Calculated formation energy and Fermi velocity for crystals that contain silicon

The table below covers 13 crystals that contain silicon. Its columns give the formation energy and Fermi velocity. None of these values was measured. They come from optB88-vdW calculations in CP2K 2026.2.

```
crystal,structure,formation energy (eV/atom),mean Fermi velocity (×10⁵ m/s)
WSi,CsCl type,0.3220,4.53
MoSiC2,R3m,0.2212,3.02
WSiC2,R3m,0.2164,3.36
AuSi,NiAs type,0.2049,8.98
TaSiC2,P-4m2,0.1035,3.95
TaSiC2,R3m,-0.0223,3.71
OsSi,CsCl type,-0.1027,9.04
NbAlSiC,R3m,-0.2037,5.66
NbVSiC,R3m,-0.3855,3.42
Hf2SiGe,C2/m,-0.4214,5.00
Ti2SiGe,C2/m,-0.4343,3.16
ZrNbSiC,R3m,-0.5781,3.14
HfNbSiC,R3m,-0.5914,3.25
```

The highest formation energy belongs to WSi (0.3220 eV/atom). The lowest formation energy belongs to HfNbSiC (-0.5914 eV/atom). The formation energy and the Fermi velocity do not follow each other in any clear way in this set. The 4 crystals that contain niobium have a mean formation energy of -0.4397 eV/atom. For the others the mean is 0.0097 eV/atom.